The table below gives electron affinity, band gap and ionisation energy for 7 films that contain germanium. All values were obtained from optB88-vdW calculations carried out in CP2K 2026.2. Relaxation of the crystal structures had been carried out earlier, with PBEsol.

```
crystal         crystal structure              film  electron affinity (eV)  band gap (eV)  ionisation energy (eV)
TiGeO4(001)                P2_1/c             9.8 Å                     5.0            2.0                     7.0
Si2GeC(010)                    Cm             3.4 Å                     4.0            0.9                     4.9
Si2Ge(100)                   C2/m  17.5 Å, H-capped                     3.9            0.9                     4.8
Ge2Sb2Te5(010)                 Cm             6.0 Å                     3.9            0.5                     4.4
SiGe(110)             zinc blende  11.8 Å, H-capped                     3.5            1.2                     4.8
SrAlGeH(11-20)               P3m1             4.2 Å                     3.3            0.5                     3.8
SiGe2Sn(11-20)                R3m   8.2 Å, H-capped                     3.3            1.1                     4.4
```

A larger electron affinity is mostly accompanied by a higher ionisation energy in this set, though not in every case. Compared with SiGe(110), Ge2Sb2Te5(010) has a larger electron affinity (3.9 eV versus 3.5 eV) but an ionisation energy that is lower (4.4 eV versus 4.8 eV), contrary to the general tendency. Among these crystals, TiGeO4(001) has the highest ionisation energy, 7.0 eV, and SrAlGeH(11-20) the lowest, 3.8 eV.